The table lists the mean nearest-neighbour distance and in-plane Young's modulus of 8 single layers that contain iodine, calculated with PET-OMat-S in UPET.

```json
[
  {"crystal": "BiTeI", "mean nearest-neighbour distance (Å)": 3.14, "in-plane Young's modulus (N/m)": 24.00},
  {"crystal": "ScTeI", "mean nearest-neighbour distance (Å)": 2.92, "in-plane Young's modulus (N/m)": 32.62},
  {"crystal": "SnI2", "mean nearest-neighbour distance (Å)": 3.22, "in-plane Young's modulus (N/m)": 14.18},
  {"crystal": "InI", "mean nearest-neighbour distance (Å)": 3.24, "in-plane Young's modulus (N/m)": 11.30},
  {"crystal": "YTeI", "mean nearest-neighbour distance (Å)": 3.06, "in-plane Young's modulus (N/m)": 26.52},
  {"crystal": "Mg2IBr3", "mean nearest-neighbour distance (Å)": 2.68, "in-plane Young's modulus (N/m)": 14.56},
  {"crystal": "PbI2", "mean nearest-neighbour distance (Å)": 3.28, "in-plane Young's modulus (N/m)": 13.15},
  {"crystal": "SnPbI4", "mean nearest-neighbour distance (Å)": 3.24, "in-plane Young's modulus (N/m)": 13.67}
]
```

There is a tendency for the in-plane Young's modulus to be lower where the mean nearest-neighbour distance is larger. The tendency does not hold for YTeI and Mg2IBr3. Although YTeI has a larger mean nearest-neighbour distance, 3.06 Å compared with 2.68 Å, its in-plane Young's modulus of 26.52 N/m is higher than the 14.56 N/m of Mg2IBr3.